**Screening results: density and mean nearest-neighbour distance for crystals of space group P-4m2 that contain carbon**

This table brings together the density and mean nearest-neighbour distance of 10 crystals of space group P-4m2 that contain carbon. The numbers come from calculations with PET-MAD-S 1.6 in UPET. Unlike the other columns, the mean atomic mass is taken straight from the formula.

```
crystal      density (g/cm³)  mean atomic mass (u)  mean nearest-neighbour distance (Å)
Ba3Zr3Sn2C2              6.1                    95                                 2.64
La3Sc3Hg2C2              7.0                    98                                 2.57
Pb3C                     9.5                   158                                 2.56
GeSn2C                   6.1                    81                                 2.35
GeSnC2                   6.4                    54                                 2.05
ZrSiC2                   4.5                    36                                 2.00
HfSiC2                   7.4                    58                                 1.98
TiSiC2                   3.6                    25                                 1.94
MoSiC2                   5.3                    37                                 1.93
GeC3                     5.3                    27                                 1.72
```

Sorting the table by mean atomic mass shows that the mean nearest-neighbour distance mostly increases along with it, in the sense that a higher mean atomic mass tends to go with a larger mean nearest-neighbour distance. Compare Pb3C with Ba3Zr3Sn2C2: the mean atomic mass is higher for Pb3C (158 u against 95 u), while the mean nearest-neighbour distance is smaller (2.56 Å against 2.64 Å).